Using PBEsol in VASP, I worked out the mean nearest-neighbour distance, density and band gap for 10 crystals that contain magnesium, and these calculated values make up the table below. Unlike the other columns, the mean atomic mass comes straight from the formula rather than from the calculations. It is worth bearing in mind that PBEsol usually gives band gaps smaller than those measured.

| crystal | mean nearest-neighbour distance (Å) | mean atomic mass (u) | density (g/cm³) | band gap (eV) |
|---|---|---|---|---|
| LiMg2Au (P-3m1) | 2.7762 | 63 | 5.8 | 0.00 |
| MgCdCu4 (I-4m2) | 2.5918 | 65 | 7.7 | 0.00 |
| Y2MgC2 (P-6m2) | 2.3110 | 45 | 4.2 | 0.00 |
| Mg12BiAs6P (R-3m) | 2.6597 | 49 | 3.4 | 0.00 |
| MgRu (P4/mmm) | 2.6977 | 63 | 6.9 | 0.00 |
| Mg2TeSe (P4/mmm) | 2.8427 | 64 | 4.6 | 0.71 |
| MgSe2 (Pa-3) | 2.4921 | 61 | 4.6 | 1.61 |
| Mg4ZrSnO8 (F-43m) | 2.0062 | 31 | 4.5 | 2.58 |
| MgHf2CdO6 (Pmn2_1) | 2.0817 | 59 | 8.4 | 3.16 |
| RbMgF3 (cubic perovskite) | 2.1954 | 33 | 4.2 | 7.15 |

- Of the crystals in the table, Mg2TeSe has the largest mean nearest-neighbour distance (2.8427 Å) and Mg4ZrSnO8 has the smallest mean nearest-neighbour distance (2.0062 Å).
- The data suggest that the mean nearest-neighbour distance tends to increase with the mean atomic mass, even if not every crystal follows this.
- One exception concerns MgCdCu4 and LiMg2Au. The mean atomic mass is higher for MgCdCu4 (65 u) than for LiMg2Au (63 u), while the mean nearest-neighbour distance of MgCdCu4, at 2.5918 Å, is smaller than that of LiMg2Au, at 2.7762 Å.
- A further exception is found with MgSe2 and Mg12BiAs6P. Here MgSe2 has the higher mean atomic mass (61 u against 49 u), yet its mean nearest-neighbour distance is smaller than that of Mg12BiAs6P (2.4921 Å against 2.6597 Å).